## Effective electron mass, formation energy, effective hole mass and minimum direct gap across crystals that contain selenium

The table lists effective electron mass, formation energy, effective hole mass and minimum direct gap for 11 crystals that contain selenium. We compute every value with PBEsol, running VASP.

```
crystal             electron mass (mₑ)  formation energy (eV/atom)  hole mass (mₑ)  minimum direct gap (eV)
MgZn3Se4 (Pm)                    0.114                       −0.79           0.307                      1.4
CaY2Se4 (spinel)                 0.468                       −1.87           0.657                      2.0
SrCa2Se3 (P-3m1)                 0.371                       −2.04           0.382                      2.7
Cd8SeS7 (P3m1)                   0.102                       −0.61           0.365                      0.7
B2SeC (I-42d)                    0.318                        0.04           0.347                      0.6
Be2Cd2TeSe3 (P3m1)               0.132                       −0.50           0.308                      1.1
Mg5HgTe2Se3S (Cm)                0.156                       −0.93           0.451                      1.3
Sr2YInSe5 (Cmc2_1)               0.200                       −1.61           0.519                      1.3
Sn4TeSe4S3 (P3m1)                0.397                       −0.33           0.582                      0.6
Zn4TeSe3 (R3m)                   0.083                       −0.58           0.221                      0.5
BeCd2SeS2 (Imm2)                 0.162                       −0.70           0.326                      1.5
```

If we compare any two crystals, the one with the larger effective electron mass most often has the larger effective hole mass as well. Not every pair follows it. B2SeC has an effective electron mass of 0.318 mₑ and Mg5HgTe2Se3S one of 0.156 mₑ, but the effective hole mass of B2SeC is 0.347 mₑ, which is smaller than the 0.451 mₑ of Mg5HgTe2Se3S. If we split the table, the 3 crystals that contain cadmium average 0.132 mₑ in effective electron mass, while the rest average 0.263 mₑ. Of all these crystals, Zn4TeSe3 shows the smallest effective electron mass at 0.083 mₑ, while CaY2Se4 reaches 0.468 mₑ, the largest effective electron mass here.